# Computed volume per atom and density for crystals that contain germanium

For 9 crystals that contain germanium, the table lists volume per atom and density. These are calculated values, obtained with CHGNet 0.3.0 in the chgnet package. The mean atomic masses come straight from the chemical formulae rather than from the calculations.

```
crystal	mean atomic mass (u)	volume per atom (Å³)	density (g/cm³)
SiGe (zinc blende)	50.4	22.130	3.8
Si3Ge2Sn (P3m1)	58.0	23.636	4.1
Zr2HfGeO8 (Amm2)	46.8	11.511	6.8
SiGeO4 (P-42_1m)	27.5	8.854	5.1
GeSe (rock salt)	75.8	22.739	5.5
GeNi2O4 (spinel)	36.3	10.334	5.8
MnNi2Ge (Heusler)	61.2	12.138	8.4
FeGe (P2_13)	64.2	12.640	8.4
Ge3N4 (Fd-3m)	39.1	10.275	6.3
```

The table suggests that the mean atomic mass tends to be higher in crystals whose volume per atom is larger, at least as a rule. There are exceptions, such as SiGe compared with MnNi2Ge. The volume per atom is larger for SiGe, at 22.130 Å³ rather than 12.138 Å³, and yet the mean atomic mass is lower, at 50.4 u rather than 61.2 u.

There's a further case with Si3Ge2Sn and FeGe. Of the two, Si3Ge2Sn has the larger volume per atom, 23.636 Å³ compared with 12.640 Å³, but its mean atomic mass of 58.0 u is lower than the 64.2 u of FeGe. The volume per atom is largest for Si3Ge2Sn, at 23.636 Å³, and smallest for SiGeO4, at 8.854 Å³.